## The Young's modulus and longitudinal speed of sound of crystals that contain zirconium

Here are the Young's modulus and longitudinal speed of sound I calculated for 10 crystals that contain zirconium, using SevenNet-l3i5 as implemented in SevenNet 0.13.0.

```
crystal      structure  Young's modulus (GPa)  longitudinal speed of sound (km/s)
ZrTiSn2O6          R3m                   85.9                                 5.1
Zr3Hf3O2          P321                  125.1                                 4.4
ZrW3Si5             Cm                  157.3                                 5.2
BaZr2PbO6         Amm2                  160.5                                 5.5
ZrHf3Zn4O12         R3                  177.6                                 5.6
ZrWO4               Pc                  181.1                                 6.1
ScZrTaO6        P4_2nm                  228.9                                 7.2
ZrHf3N4           R-3m                  314.7                                 5.9
ZrHf3TiN5         Imm2                  315.6                                 6.2
Zr3CN2            C2/m                  320.2                                 7.6
```

The Young's modulus follows the longitudinal speed of sound fairly well, in the sense that crystals whose longitudinal speed of sound is higher mostly have a higher Young's modulus too. An example that does not follow the pattern is ZrTiSn2O6, whose longitudinal speed of sound of 5.1 km/s exceeds the 4.4 km/s of Zr3Hf3O2, while the Young's modulus of ZrTiSn2O6 (85.9 GPa) is lower than that of Zr3Hf3O2 (125.1 GPa). Zr3CN2 comes out with the highest Young's modulus in the table (320.2 GPa), and ZrTiSn2O6 with the lowest Young's modulus (85.9 GPa).